Computed minimum direct gaps of crystals of space group P4/mmm that contain oxygen

The minimum direct gaps in the following table are calculated values. They were obtained with SCAN in VASP for 14 crystals of space group P4/mmm that contain oxygen. The structures used here come from an earlier relaxation with PBE, not with the method of the present calculations. You do not need a calculation for the mean atomic mass: it is determined by the formula alone.

| crystal | minimum direct gap (eV) | mean atomic mass (u) |
|---|---|---|
| LuBi2BrO4 | 2.06 | 92.1 |
| HfSnPb2O6 | 2.81 | 80.8 |
| ZrSnPb2O6 | 2.75 | 72.0 |
| BaSn3Pb2O9 | 1.82 | 70.1 |
| HfTi2Pb3O9 | 2.04 | 69.3 |
| TiSnPb2O6 | 2.22 | 67.7 |
| ZrHfO4 | 3.81 | 55.6 |
| LuAl2BiO6 | 3.25 | 53.4 |
| Ba2ZrTiO6 | 2.35 | 51.0 |
| La2YScO6 | 2.37 | 50.8 |
| Sr2HfTiO6 | 2.92 | 49.8 |
| La2ScGaO6 | 3.35 | 48.8 |
| BaTiAl2O6 | 1.00 | 33.5 |
| Ti2AlAgO6 | 0.91 | 32.7 |

Of all crystals in the table, ZrHfO4 has the largest minimum direct gap (3.81 eV), and Ti2AlAgO6 has the smallest minimum direct gap (0.91 eV). For these crystals, knowing the minimum direct gap tells you little about the mean atomic mass. The series TiSnPb2O6 2.22 eV, ZrSnPb2O6 2.75 eV, HfSnPb2O6 2.81 eV replaces one element by the next one down its group, and each replacement raises the minimum direct gap. On average, the minimum direct gap is 1.72 eV for the 3 crystals that contain aluminium. For the remaining crystals it is 2.59 eV.